For this report I calculated the volume per atom, density of states near the Fermi level, lattice parameter c and formation energy of 8 crystals of space group P4/m that contain carbon with PBEsol, using VASP 6.6.1, and the results are collected in the table.

| crystal | volume per atom (Å³) | DOS within 0.2 eV of the Fermi level (states/eV per atom) | c (Å) | formation energy (eV/atom) |
|---|---|---|---|---|
| CaMnB4C4 | 9.7 | 0.12 | 3.445 | 0.05 |
| SrZrB4C4 | 10.0 | 0.10 | 3.489 | -0.30 |
| SrScB4C4 | 10.2 | 0.13 | 3.581 | -0.31 |
| SrHfB4C4 | 9.8 | 0.09 | 3.449 | -0.25 |
| SrTiB4C4 | 9.7 | 0.13 | 3.418 | -0.15 |
| LaScB4C4 | 10.3 | 0.20 | 3.595 | -0.39 |
| CaTaB4C4 | 9.0 | 0.15 | 3.203 | -0.12 |
| CaTiB4C4 | 9.1 | 0.13 | 3.249 | -0.24 |

At the top of the range for volume per atom is LaScB4C4 with 10.3 Å³, and at the bottom is CaTaB4C4 with 9.0 Å³. When I compared the volume per atom with the lattice parameter c, a larger volume per atom was most of the time linked to a larger lattice parameter c. For the 3 crystals that contain calcium, I got a mean volume per atom of 9.3 Å³, compared with 10.0 Å³ for all other crystals in the table. Not all of these crystals are necessarily possible to make, and calculations like mine cannot show which are. Some exist only on paper.